**Crystals that contain lithium: elastic constant C33 and Debye temperature**

Each row is one of 10 crystals that contain lithium, and the columns give its elastic constant C33 and Debye temperature as calculated with PET-MAD-S 1.6 using UPET.

| crystal | C33 (GPa) | elastic Debye temperature (K) |
|---|---|---|
| K3Li3AsP (R3m) | 38 | 202.11 |
| LiSb (P4/mmm) | 60 | 207.23 |
| LiBeSb (P6_3/mmc) | 45 | 314.86 |
| LiHfGe (I4/mmm) | 145 | 343.73 |
| LiNbP2 (R-3m) | 86 | 373.91 |
| Li6Mg5Al (P3m1) | 66 | 402.47 |
| LiBeAs (P6_3/mmc) | 58 | 443.25 |
| Li8SnO6 (P6_3cm) | 129 | 582.63 |
| NaLiNb2O4 (P-3m1) | 228 | 617.46 |
| Li8TiO6 (P6_3cm) | 144 | 773.67 |

As a rule, the higher the Debye temperature, the higher the elastic constant C33, though not without exceptions. An exception is LiBeAs: its Debye temperature is higher than that of LiHfGe (443.25 K against 343.73 K), yet its elastic constant C33 is lower (58 GPa against 145 GPa). The elastic constant C33 ranges from 38 GPa for K3Li3AsP up to 228 GPa for NaLiNb2O4.